Crystals of space group P-3m1: bulk modulus and elastic constant C44

The following table gathers 13 crystals of space group P-3m1, together with their bulk modulus and elastic constant C44 as calculated at the PET-MAD-S 1.6 level in UPET.

```
crystal    bulk modulus (GPa)  C44 (GPa)
Sc2AlN3                 214.1     156.06
Nb3CN2                  243.2     131.21
Sc2InN3                 193.5     106.94
Al2GaF9                 129.0     106.01
Sc2GaN3                 218.7     103.50
Ge3SeS2                  57.1      55.77
InCu2Au                 103.9      55.17
Ge2SnS3                  56.9      52.23
Cu9Au2Pt                137.6      51.50
GaIn2AsP2                75.8      43.28
KTlCl2                   19.4      12.71
Cs2NaBr3                 14.8      11.20
Cs4PdPtC4                33.8       3.77
```

Of all the crystals here, Sc2AlN3 has the highest elastic constant C44 (156.06 GPa), while Cs4PdPtC4 has the lowest (3.77 GPa). If you plot the elastic constant C44 against the bulk modulus, most points follow a rising trend, so a higher bulk modulus usually means a higher elastic constant C44. Not every pair follows the trend. Compare Cu9Au2Pt and Ge3SeS2: the bulk modulus is 137.6 GPa for Cu9Au2Pt and 57.1 GPa for Ge3SeS2, while the elastic constant C44 is 51.50 GPa and 55.77 GPa, so here the elastic constant C44 is lower for the crystal whose bulk modulus is higher. Compare also Sc2GaN3 with Sc2InN3. Although Sc2GaN3 has the higher bulk modulus, 218.7 GPa as opposed to 193.5 GPa, the elastic constant C44 of Sc2GaN3 is lower: 103.50 GPa against 106.94 GPa for Sc2InN3. In Sc2AlN3 156.06 GPa, Sc2GaN3 103.50 GPa, Sc2InN3 106.94 GPa, where only one element changes down a group of the periodic table, the elastic constant C44 changes direction along the way.